The table lists band gaps for 6 crystals that contain lanthanum, calculated with MS1 in VASP. These calculations start from structures that had already been relaxed with HSE06. Unlike the other columns, the mean atomic mass comes from the formula and was not calculated.

```
crystal	band gap (eV)	mean atomic mass (u)
LaCuO2 (R-3m)	2.869	59
La3LuAl4O12 (Im-3m)	3.814	45
LaTaO4 (Pbca)	2.950	64
LaAlO3 (cubic perovskite)	3.939	43
LaLu3Al4O12 (Im-3m)	3.553	48
LaLuAl2O6 (P4/mmm)	3.644	46
```

Crystals with a larger band gap mostly have a lower mean atomic mass. The tendency does not hold for LaTaO4 and LaCuO2. The band gap of LaTaO4 is larger, at 2.950 eV against 2.869 eV, but its mean atomic mass is higher: 64 u against 59 u.